## Calculated change in volume per atom and distance to the site's neighbours for point defects in crystals that contain nitrogen

The table lists change in volume per atom and distance to the site's neighbours for 9 point defects in crystals that contain nitrogen. All values were calculated with r2SCAN in the unnamed plane-wave code.

| crystal | crystal structure | defect | change in volume (%) | mean distance to neighbours (Å) |
|---|---|---|---|---|
| NbMoN2 | Pmm2 | 6.25% C | 0.205 | 2.21 |
| GaN | wurtzite | 25% Cl | 26.958 | 2.93 |
| Sc3In2N5 | C2/m | 25% Cd | 0.491 | 2.38 |
| Zr2Hf3N5 | R-3m | 20% O | 0.056 | 2.33 |
| MoN | WC type | As-doped, cell of 36 atoms | 3.935 | 2.40 |
| In4PN3 | P-43m | S-doped, cell of 32 atoms | 0.057 | 2.51 |
| Ti2N | rutile | 25% V | −3.865 | 2.00 |
| AcN | wurtzite | 5.56% Si | 2.505 | 2.95 |
| HfN | rock salt | C-doped, cell of 54 atoms | 0.320 | 2.24 |

AcN with 5.56% Si has the largest distance to the site's neighbours in the table: 2.95 Å. Ti2N with 25% V has the smallest: 2.00 Å. The trend is positive. A larger distance to the site's neighbours usually comes with a larger change in volume per atom. Zr2Hf3N5 with 20% O and NbMoN2 with 6.25% C form an exception. Zr2Hf3N5 with 20% O has a larger distance to the site's neighbours (2.33 Å against 2.21 Å). Its change in volume per atom is smaller all the same (0.056 % against 0.205 %). S-doped In4PN3 and Sc3In2N5 with 25% Cd form another exception. S-doped In4PN3 has the larger distance to the site's neighbours, at 2.51 Å against 2.38 Å. Yet its change in volume per atom is smaller, at 0.057 % against 0.491 %.